For 14 point defects in crystals that contain selenium, we calculated the distance to the site's neighbours, change in volume per atom and density of states near the Fermi level with r2SCAN+rVV10, using VASP 6.6.1, and gathered the results in the table.

| crystal | crystal structure | defect | mean distance to neighbours (Å) | change in volume (%) | DOS within 0.4 eV of the Fermi level (states/eV per atom) |
|---|---|---|---|---|---|
| PtSeS | P3m1 | 25% N | 2.2339 | -7.557 | 0.23 |
| SiPbSe3 | R3m | 25% Ga | 2.2872 | -1.537 | 0.12 |
| PtSe2 | CdI2 type | Ru-doped, cell of 27 atoms | 2.4838 | -3.556 | 0.28 |
| TaWSe4 | P-6m2 | 25% As, +0.5% biaxial strain in the (0001) plane | 2.5105 | -5.437 | 0.59 |
| TiMoSe4 | P-6m2 | 25% As | 2.5132 | -1.131 | 0.54 |
| TaWSe3S | P3m1 | 25% Nb | 2.5336 | 1.034 | 0.44 |
| HfPtSe4 | P-3m1 | 25% Sb | 2.6320 | 3.293 | 0.41 |
| Pt4Se7S | Pm | In-doped, cell of 24 atoms | 2.6881 | 0.665 | 0.22 |
| ReMoSeS3 | Pm | 16.7% Cl | 2.7200 | 1.891 | 0.41 |
| PtSnSe4 | P-3m1 | Sb-doped, cell of 24 atoms | 2.7562 | 0.296 | 0.17 |
| ZrWTeSe3 | P-3m1 | 16.7% In | 2.7575 | -0.264 | 0.24 |
| W4Te5Se3 | Pm | 20% Sb | 2.7876 | -0.822 | 0.34 |
| NbW3Se8 | P-6m2 | I-doped, cell of 36 atoms | 2.8083 | 0.798 | 0.27 |
| TiSnSe4 | P-3m1 | 25% Bi | 3.2510 | 3.437 | 0.42 |

Of all the crystals here, TiSnSe4 with 25% Bi has the largest change in volume per atom (3.437 %) and PtSeS with 25% N the smallest (-7.557 %). A larger distance to the site's neighbours mostly comes with a larger change in volume per atom. Not every crystal fits. W4Te5Se3 with 20% Sb has a distance to the site's neighbours of 2.7876 Å and TaWSe3S with 25% Nb one of 2.5336 Å, so the distance to the site's neighbours of W4Te5Se3 with 20% Sb is larger. Yet the change in volume per atom of W4Te5Se3 with 20% Sb is smaller: -0.822 % against 1.034 %. With 2.5105 Å and 2.5336 Å, TaWSe4 with 25% As and TaWSe3S with 25% Nb are almost twins in distance to the site's neighbours. Their change in volume per atom is another matter: -5.437 % for TaWSe4 with 25% As, 1.034 % for TaWSe3S with 25% Nb.